# Defect formation energy and gap between filled and empty levels of fluorine interstitials

For 6 fluorine interstitials, the table gives the defect formation energy and gap between filled and empty levels, as calculated with LDA in SIESTA.

| crystal | crystal structure | defect | defect formation energy (eV) | gap between filled and empty levels (eV) |
|---|---|---|---|---|
| LiAlO2 | R-3m | F interstitial, cell of 29 atoms | 2.1 | 1.003 |
| SnO2 | P4_2/mnm | F interstitial, cell of 25 atoms | 0.3 | 0.274 |
| ZrHf3O8 | P-4m2 | F interstitial, cell of 49 atoms | -0.1 | 0.000 |
| LiNbO3 | R3c | F interstitial, cell of 41 atoms | -0.1 | 0.478 |
| Mo2SeS3 | P3m1 | F interstitial, cell of 25 atoms | -1.0 | 0.000 |
| CuI | zinc blende | F interstitial, cell of 33 atoms | -2.5 | 0.000 |

Gap between filled and empty levels and defect formation energy mostly rise together: a larger gap between filled and empty levels usually means a higher defect formation energy. An exception: the gap between filled and empty levels of the F interstitial in LiNbO3 is larger than that of the F interstitial in SnO2 (0.478 eV against 0.274 eV), but its defect formation energy is lower (-0.1 eV against 0.3 eV). Range of the defect formation energy: from -2.5 eV for the F interstitial in CuI to 2.1 eV for the F interstitial in LiAlO2. Defect energies are given for neutral defects, with atoms exchanged with the pure elements.